**A table of maximum atomic spin moments for crystals that contain cadmium**

This table collects calculated maximum atomic spin moments for 10 crystals that contain cadmium, obtained with PBE in Quantum ESPRESSO. The mean atomic mass is taken from the formula, so it is not an output of the calculations.

| crystal | structure | mean atomic mass (u) | max. spin moment of an atom (μB) |
|---|---|---|---|
| MnCdS2 | R3m | 57.87 | 4.153 |
| MnCdTe2 | R3m | 105.64 | 4.327 |
| Mn2CdO4 | Fddd | 40.90 | 3.138 |
| Mg6CdFeO8 | P4/mmm | 27.63 | 3.304 |
| Mg2CdCu3O6 | Cm | 37.30 | 0.585 |
| Mn3CdTe4 | R3m | 98.45 | 4.390 |
| Mn3CdTe4 | P-3m1 | 98.45 | 4.067 |
| MnCdSe2 | R3m | 81.32 | 4.245 |
| BaMn2CdO6 | P-6m2 | 45.56 | 2.434 |
| CdFe2O4 | spinel | 41.16 | 3.860 |

The mean atomic mass and the maximum atomic spin moment tend to rise together: a higher mean atomic mass usually goes with a larger maximum atomic spin moment. An exception is BaMn2CdO6, whose mean atomic mass of 45.56 u is higher than that of Mg6CdFeO8 (27.63 u), while its maximum atomic spin moment, 2.434 μB, is smaller than that of Mg6CdFeO8, 3.304 μB.